### Crystals of space group R-3m that contain sulfur: computed band gap and density

For 13 crystals of space group R-3m that contain sulfur, band gap and density were calculated with WC in SIESTA. The table sums up what came out.

| crystal | band gap (eV) | density (g/cm³) |
|---|---|---|
| Sr2SO | 2.21 | 4.340 |
| Ba2SO | 1.94 | 5.202 |
| AlAgS2 | 1.57 | 4.242 |
| MgS2 | 0.84 | 2.355 |
| AgGaS2 | 0.76 | 4.972 |
| MnS | 0.60 | 4.454 |
| Pb8TeSeS6 | 0.38 | 7.792 |
| Pb2SeS | 0.33 | 7.917 |
| Pb5Se2S3 | 0.32 | 7.857 |
| Hg5Se2S3 | 0.00 | 9.610 |
| Cd5Se2S3 | 0.00 | 6.455 |
| Zn2SeS | 0.00 | 5.783 |
| Co3Ge2S2 | 0.00 | 6.827 |

For band gap, the mean is 0.17 eV across the 6 crystals that contain selenium and 1.13 eV across the others. Sorting by band gap mostly sorts by density in reverse: crystals with a larger band gap generally show a lower density. Pb2SeS goes against this: its band gap is larger than that of Cd5Se2S3 (0.33 eV against 0.00 eV), yet its density is higher (7.917 g/cm³ against 6.455 g/cm³).